For 8 crystals that contain cobalt we calculated the density and volume per atom with PET-OMat-S, using UPET 0.3.1, and collected the results in the table below. Unlike the other columns, the mean atomic mass does not come from the calculations but from the formula of each crystal.

| crystal | structure | mean atomic mass (u) | density (g/cm³) | volume per atom (Å³) |
|---|---|---|---|---|
| ZnCoTe2 | P-3m1 | 94.88 | 7.66 | 20.579 |
| TaAlCoCu | P4mm | 82.60 | 10.20 | 13.450 |
| Nb2Co2CuAg | Pmma | 79.18 | 9.11 | 14.427 |
| TaCo2Si2 | I4/mmm | 71.00 | 9.24 | 12.765 |
| Al3CoNiIr | P3m1 | 65.13 | 8.57 | 12.624 |
| FeCoNi2 | Pmmm | 58.04 | 8.74 | 11.027 |
| Co2NiRuSi8 | Pmmm | 41.86 | 5.12 | 13.583 |
| CoCO3 | R-3c | 23.79 | 4.08 | 9.684 |

Across the table, a larger volume per atom tends to go with a higher mean atomic mass. Co2NiRuSi8 and TaCo2Si2 go against this tendency. Co2NiRuSi8 has the larger volume per atom of the two (13.583 Å³ against 12.765 Å³), yet its mean atomic mass (41.86 u) is lower than that of TaCo2Si2 (71.00 u).